Table of mean nearest-neighbour distance, formation energy and density for crystals of space group Pm-3m

For 8 crystals of space group Pm-3m, the table gives the mean nearest-neighbour distance, formation energy and density as calculated with LAK in VASP 6.6.1.

| crystal | mean nearest-neighbour distance (Å) | formation energy (eV/atom) | density (g/cm³) |
|---|---|---|---|
| Co3NiSi8 | 2.314 | −0.206 | 4.98 |
| Ni3PtSi8 | 2.371 | −0.200 | 5.89 |
| Al8Pt3Ru5 | 2.583 | −0.985 | 9.87 |
| Ca3PbO | 2.648 | −1.681 | 4.87 |
| Ca3InO | 2.659 | −1.548 | 3.52 |
| Li4IBr3 | 2.847 | −1.729 | 3.55 |
| Sr3InO | 2.851 | −1.461 | 4.48 |
| Ba3InO | 3.028 | −1.402 | 5.15 |

Ni3PtSi8 has the highest formation energy in the table, −0.200 eV/atom, and Li4IBr3 has the lowest formation energy, −1.729 eV/atom. Where the density is higher, the formation energy tends to be higher too. Compare Al8Pt3Ru5 and Co3NiSi8. The density of Al8Pt3Ru5 is higher, 9.87 g/cm³ against 4.98 g/cm³, but its formation energy is lower: −0.985 eV/atom against −0.206 eV/atom. In the series Ca3InO −1.548 eV/atom, Sr3InO −1.461 eV/atom, Ba3InO −1.402 eV/atom, one element moves down a group, and the formation energy rises at each step.